Exercise: Young's modulus, Debye temperature and elastic constant C12 across crystals of two elements

The table below lists the calculated Young's modulus, Debye temperature and elastic constant C12 of 17 crystals of two elements, obtained with MACE-MPA-0 in MACE. Mean atomic masses need no calculation of this kind, since they follow from the formula.

| crystal | structure | Young's modulus (GPa) | elastic Debye temperature (K) | C12 (GPa) | mean atomic mass (u) |
|---|---|---|---|---|---|
| Li2S | antifluorite | 74.36 | 578 | 18.5 | 15 |
| KBi2 | cubic Laves | 22.41 | 110 | 20.7 | 152 |
| La3Sn | Cu3Au type | 58.54 | 191 | 29.5 | 134 |
| Mg3Al | Cu3Au type | 56.78 | 401 | 36.5 | 25 |
| LiAl3 | I4/mmm | 69.21 | 451 | 40.9 | 22 |
| HoB2 | P6/mmm | 351.15 | 596 | 44.4 | 62 |
| PtS | P4_2/mmc | 75.56 | 209 | 58.7 | 114 |
| NbCd3 | Cu3Au type | 136.00 | 297 | 83.2 | 108 |
| BeCo | CsCl type | 253.36 | 635 | 103.7 | 34 |
| Rh8Mo | I4/mmm | 368.79 | 477 | 126.7 | 102 |
| NbRh | P4/mmm | 198.86 | 358 | 133.0 | 98 |
| Cu3Pt | Cu3Au type | 153.02 | 306 | 134.2 | 96 |
| MnCo3 | P-6m2 | 235.59 | 481 | 148.0 | 58 |
| VO2 | rutile | 225.17 | 671 | 166.8 | 28 |
| Co3Ni | I4/mmm | 293.46 | 536 | 166.9 | 59 |
| NiMo3 | Cu3Au type | 165.66 | 338 | 230.5 | 87 |
| GaIr3 | Cu3Au type | 288.94 | 332 | 246.7 | 162 |

Of all entries, GaIr3 shows the highest elastic constant C12 (246.7 GPa), while Li2S shows the lowest (18.5 GPa). As a rule, though not without exceptions, a higher elastic constant C12 goes together with a higher Young's modulus in this table. NiMo3 runs against this trend. Its elastic constant C12 is higher than that of HoB2 (230.5 GPa against 44.4 GPa), yet its Young's modulus is lower (165.66 GPa against 351.15 GPa).